### Outward shift of the neighbours, defect formation energy and maximum shift of a host atom, computed for point defects in crystals that contain calcium

Here are 15 point defects in crystals that contain calcium, and for each one we've got the outward shift of the neighbours, defect formation energy and maximum shift of a host atom, computed with PET-OMat-S using UPET.

| crystal | crystal structure | defect | mean outward shift of neighbours (Å) | defect formation energy (eV) | max. shift of a host atom (Å) |
|---|---|---|---|---|---|
| BaCaGa4O8 | Imm2 | Ga vacancy, cell of 27 atoms | 0.188 | 9.3 | 0.31 |
| Ca2BrN | R-3m | Ca vacancy, cell of 27 atoms | 0.254 | 4.9 | 0.26 |
| Ba3CaCl4F4 | I4mm | Cl vacancy (13-fold site), cell of 23 atoms | -0.093 | 4.5 | 0.44 |
| CaZrPt6 | P4/mmm | Ca vacancy, cell of 31 atoms | -0.094 | 3.5 | 0.13 |
| SrCaTi2O6 | I-42m | Ti-on-Sr antisite, cell of 40 atoms | -0.084 | 3.4 | 0.49 |
| CaRh2 | cubic Laves | Ca vacancy, cell of 23 atoms | -0.036 | 3.3 | 0.24 |
| CaCdH4O4 | – | H vacancy (site 2 of 2), sheet, cell of 19 atoms | 0.107 | 3.2 | 0.18 |
| Ca3Al2Ge2 | Immm | Ca vacancy (7-fold site), cell of 34 atoms | -0.068 | 2.1 | 0.50 |
| CaZrCo4Si4 | C2/m | Co vacancy (site 1 of 2), cell of 29 atoms | -0.174 | 1.8 | 0.24 |
| Ca3In2As4 | Pnnm | As vacancy (7-fold site), cell of 35 atoms | 0.028 | 1.7 | 0.33 |
| CaAg | CsCl type | Ca vacancy, cell of 31 atoms | 0.147 | 1.5 | 0.17 |
| CaMgNi4 | F-43m | Ni-on-Mg antisite, cell of 24 atoms | -0.032 | 1.5 | 0.08 |
| Ca3Zn2Cu2P4 | P-3m1 | Ca-on-Zn antisite, cell of 44 atoms | 0.154 | -0.2 | 0.18 |
| Ca2Si3C | R32 | C vacancy, cell of 23 atoms | 0.221 | -0.7 | 0.44 |
| CaMgH4 | P2_1/m | Ca-on-Mg antisite, cell of 24 atoms | 0.177 | -1.0 | 0.47 |

The largest outward shift of the neighbours in the table belongs to the Ca vacancy in Ca2BrN, at 0.254 Å, and the smallest to the Co vacancy in CaZrCo4Si4, at -0.174 Å. As far as this table goes, defect formation energy and outward shift of the neighbours look unrelated. All defects are taken as neutral. Their energies refer to exchanging atoms with the pure elements.